### The maximum atomic spin moment, density of states near the Fermi level and degree of spin polarisation near the Fermi level of crystals of two elements from calculation

Each row of the table is one of 7 crystals of two elements. The columns give the maximum atomic spin moment, density of states near the Fermi level and degree of spin polarisation near the Fermi level. All entries were obtained with RPBE in VASP. Before these calculations, all structures were relaxed with PBEsol.

\begin{tabular}{lrrrr}
\hline
crystal & structure & max. spin moment of an atom (μB) & DOS within 0.2 eV of the Fermi level (states/eV per atom) & degree of spin polarisation (\%) \\
\hline
MnSe & rock salt & 4.052 & 0.6 & 19 \\
YFe2 & cubic Laves & 1.799 & 1.0 & 3 \\
CoRu & Pm & 1.483 & 1.3 & 12 \\
MnP & Pnma & 1.425 & 0.5 & 44 \\
CoRu & CsCl type & 1.355 & 1.6 & 49 \\
Ti2O3 & R3m & 0.728 & 0.6 & 23 \\
CoTe2 & Pnnm & 0.327 & 0.8 & 7 \\
\hline
\end{tabular}

No crystal in the table exceeds the maximum atomic spin moment of MnSe, which is 4.052 μB. None falls below that of CoTe2, which is 0.327 μB. No clear tendency links the maximum atomic spin moment to the degree of spin polarisation near the Fermi level here.